**Band gap and electron affinity of films with (001) faces**

Below are 15 films with (001) faces. For each, the table gives band gap and electron affinity, calculated with WC in GPAW. Structure relaxation was done separately, with PBE.

| crystal | crystal structure | film | band gap (eV) | electron affinity (eV) |
|---|---|---|---|---|
| BiS2(001) | C2/m | 4.4 Å | 1.44 | 4.0 |
| KNaSe(001) | Pnma | 8.8 Å | 1.82 | 1.5 |
| LiAlO2(001) | P4_12_12 | 7.9 Å | 3.73 | 2.6 |
| Si(001) | diamond | 10.9 Å, H-capped | 1.12 | 3.9 |
| HfTiO4(001) | P2_1/c | 10.4 Å | 2.53 | 4.1 |
| Ti3S2O4(001) | – | 7 Å, S at the surface | 0.98 | 5.9 |
| TiO2(001) | – | 7 Å, O at the surface | 1.40 | 4.9 |
| PbSe(001) | rock salt | 15.5 Å | 0.65 | 3.9 |
| SiO2(001) | P4_12_12 | 5.3 Å | 3.66 | 4.1 |
| TaAlO4(001) | C2/m | 18.6 Å | 3.77 | 3.1 |
| MgTi2O5(001) | Cmcm | 5.1 Å | 2.59 | 3.5 |
| Ti3Se2O4(001) | – | 7 Å, Se at the surface | 0.54 | 5.6 |
| MgF2(001) | rutile | 6.2 Å | 6.29 | 2.0 |
| ZnBi2O6(001) | P4_2/mnm | 5.0 Å | 0.36 | 6.1 |
| BiF3(001) | Pnma | 7.6 Å | 4.26 | 3.1 |

At the top of the range is ZnBi2O6(001), with the largest electron affinity: 6.1 eV. At the bottom is KNaSe(001), with 1.5 eV. Crystals with a larger electron affinity mostly have a smaller band gap. The trend is not strict.

One exception is TaAlO4(001) compared with KNaSe(001). The electron affinity of TaAlO4(001) is larger (3.1 eV against 1.5 eV). Its band gap, 3.77 eV, is still larger than the 1.82 eV of KNaSe(001). Of the crystals listed, 5 contain titanium. On average their electron affinity is 4.8 eV, against 3.4 eV for the rest.